For each of 7 point defects in crystals that contain tungsten, the table gives maximum atomic spin moment and distance to the site's neighbours. The values come from calculations with PBEsol, carried out in the unnamed code.

```
crystal  crystal structure                      defect  max. spin moment of an atom (μB)  mean distance to neighbours (Å)
W                    Pm-3n  Mn-doped, cell of 32 atoms                              1.15                           2.7675
Ir3W              P6_3/mmc  Cr-doped, cell of 24 atoms                              1.25                           2.7054
WSi2                I4/mmm                    5.56% Fe                              2.72                           2.6008
MgWO4                 P2/c                      25% Cu                              0.63                           2.0751
AlWO4                 C2/m   B-doped, cell of 36 atoms                              0.21                           2.0473
ZnWO4                 P2/c                     6.25% N                              0.54                           2.0302
WO3                 P4/ncc  Pt-doped, cell of 32 atoms                              0.49                           1.9023
```

Where the maximum atomic spin moment is larger, the distance to the site's neighbours is mostly larger as well. The tendency does not hold in every case. Compare WSi2 with 5.56% Fe and Mn-doped W: the former has the larger maximum atomic spin moment (2.72 μB against 1.15 μB), but its distance to the site's neighbours is smaller (2.6008 Å against 2.7675 Å). The 4 crystals that contain oxygen have a mean distance to the site's neighbours of 2.0137 Å, the remaining ones a mean of 2.6912 Å.